# Substitution energy and density of states near the Fermi level in iron-doped crystals

The table below lists 9 iron-doped crystals. For each crystal it gives the substitution energy and density of states near the Fermi level. All values were calculated with r2SCAN in VASP.

| crystal | crystal structure | defect | substitution energy (eV) | DOS within 0.4 eV of the Fermi level (states/eV per atom) |
|---|---|---|---|---|
| V3Si | Pm-3n | Fe-doped, cell of 32 atoms | 0.11 | 1.08 |
| NbCuPd6 | P4/mmm | Fe-doped, cell of 32 atoms | −0.20 | 0.65 |
| HgPt5P | P4/mmm | Fe-doped, cell of 28 atoms | 0.28 | 0.41 |
| ThIr3B2 | P6/mmm | Fe-doped, cell of 36 atoms | 1.26 | 0.39 |
| CrRh3 | Cu3Au type | Fe-doped, cell of 32 atoms | 0.35 | 1.01 |
| ZnBe6Ni | R-3m | Fe-doped, cell of 32 atoms | 0.38 | 0.22 |
| CoNiB | Ima2 | Fe-doped, cell of 24 atoms | −0.19 | 0.66 |
| Al3NiCuPt | R3m | Fe-doped, cell of 24 atoms | 0.27 | 0.46 |
| CuAsS | Pnma | Fe-doped, cell of 24 atoms | 0.37 | 0.10 |

The density of states near the Fermi level and the substitution energy tend to move in opposite directions. Where the density of states near the Fermi level is higher, the substitution energy is usually lower. A few crystals may not follow this. Be careful with this trend. For Fe-doped V3Si, the density of states near the Fermi level is 1.08 states/eV per atom and the substitution energy is 0.11 eV. For Fe-doped NbCuPd6, the density of states near the Fermi level is 0.65 states/eV per atom and the substitution energy is −0.20 eV. Here the higher density of states near the Fermi level comes with a substitution energy that is higher. The density of states near the Fermi level is highest for Fe-doped V3Si. Its value is 1.08 states/eV per atom. The density of states near the Fermi level is lowest for Fe-doped CuAsS. Its value is 0.10 states/eV per atom. All defects here are neutral. Their energies assume that atoms are exchanged with the pure elements.